# Lattice parameter a and maximum zone-centre phonon frequency without LO shift of crystals of space group P6_222

Calculated values of lattice parameter a and maximum zone-centre phonon frequency without LO shift are given for 16 crystals of space group P6_222. The calculations used PET-OMat-S in UPET 0.3.1. Mean atomic masses are taken from the formulae, not from the calculations.

| crystal | mean atomic mass (u) | a (Å) | max. phonon at Γ, no LO shift (cm⁻¹) |
|---|---|---|---|
| CO2 | 15 | 4.2869 | 1209.3 |
| SiO2 | 20 | 5.1015 | 1166.9 |
| GeO2 | 35 | 5.4170 | 978.2 |
| TiO2 | 27 | 5.7653 | 964.1 |
| SnO2 | 50 | 6.0323 | 859.8 |
| MoC2 | 40 | 4.0936 | 689.4 |
| YAl2P | 43 | 5.7724 | 445.9 |
| TaVSi4 | 57 | 4.7030 | 424.6 |
| WSi2 | 80 | 4.6178 | 415.0 |
| TaSi2 | 79 | 4.8101 | 398.1 |
| TaAl2 | 78 | 5.0134 | 333.1 |
| Mg2Pt | 81 | 5.4663 | 296.5 |
| Mg2Pd | 52 | 5.4696 | 276.4 |
| TaAs2 | 110 | 4.9468 | 206.9 |
| MoSn2 | 111 | 5.2580 | 199.9 |
| MoPb2 | 170 | 5.5366 | 145.8 |

Values of maximum zone-centre phonon frequency without LO shift range from 145.8 cm⁻¹ for MoPb2 to 1209.3 cm⁻¹ for CO2. On the whole, the maximum zone-centre phonon frequency without LO shift falls as the mean atomic mass rises. WSi2 and Mg2Pd run against this: WSi2 has the higher mean atomic mass (80 u against 52 u), yet its maximum zone-centre phonon frequency without LO shift is higher, 415.0 cm⁻¹ against 276.4 cm⁻¹. Crystals that contain oxygen (5 in the table) average 1035.7 cm⁻¹ in maximum zone-centre phonon frequency without LO shift, and the rest 348.3 cm⁻¹.